The table lists the electronic permittivity, heat capacity at 300 K, basal-plane thermal expansion coefficient at 300 K and entropy at 298 K of 6 crystals that contain lithium, calculated with PBEsol in VASP 6.6.1.

```json
[
  {"crystal": "KLiTe (P6_3/mmc)", "electronic relative permittivity": 4.50, "isobaric heat capacity at 300 K (J/(K·mol of atoms))": 23.92, "basal-plane thermal expansion coefficient at 300 K (×10⁻⁶/K)": 21.56, "entropy at 298 K (J/(K·mol of atoms))": 39},
  {"crystal": "Li3As (P6_3/mmc)", "electronic relative permittivity": 7.59, "isobaric heat capacity at 300 K (J/(K·mol of atoms))": 21.74, "basal-plane thermal expansion coefficient at 300 K (×10⁻⁶/K)": 24.61, "entropy at 298 K (J/(K·mol of atoms))": 24},
  {"crystal": "LiYSe2 (R-3m)", "electronic relative permittivity": 7.17, "isobaric heat capacity at 300 K (J/(K·mol of atoms))": 24.45, "basal-plane thermal expansion coefficient at 300 K (×10⁻⁶/K)": 16.59, "entropy at 298 K (J/(K·mol of atoms))": 35},
  {"crystal": "LiNbO3 (R-3)", "electronic relative permittivity": 4.50, "isobaric heat capacity at 300 K (J/(K·mol of atoms))": 19.60, "basal-plane thermal expansion coefficient at 300 K (×10⁻⁶/K)": 13.55, "entropy at 298 K (J/(K·mol of atoms))": 19},
  {"crystal": "LiHF2 (R-3m)", "electronic relative permittivity": 1.94, "isobaric heat capacity at 300 K (J/(K·mol of atoms))": 16.82, "basal-plane thermal expansion coefficient at 300 K (×10⁻⁶/K)": 45.80, "entropy at 298 K (J/(K·mol of atoms))": 17},
  {"crystal": "LiYTe2 (R-3m)", "electronic relative permittivity": 9.14, "isobaric heat capacity at 300 K (J/(K·mol of atoms))": 24.83, "basal-plane thermal expansion coefficient at 300 K (×10⁻⁶/K)": 18.96, "entropy at 298 K (J/(K·mol of atoms))": 40}
]
```

The lowest electronic permittivity in the table belonged to LiHF2 (1.94), the highest to LiYTe2 (9.14). Crystals with a higher heat capacity at 300 K mostly had a higher electronic permittivity as well. This did not hold for KLiTe and Li3As. KLiTe had a higher heat capacity at 300 K (23.92 J/(K·mol of atoms), against 21.74 J/(K·mol of atoms) for Li3As), and yet its electronic permittivity was lower: 4.50 against 7.59.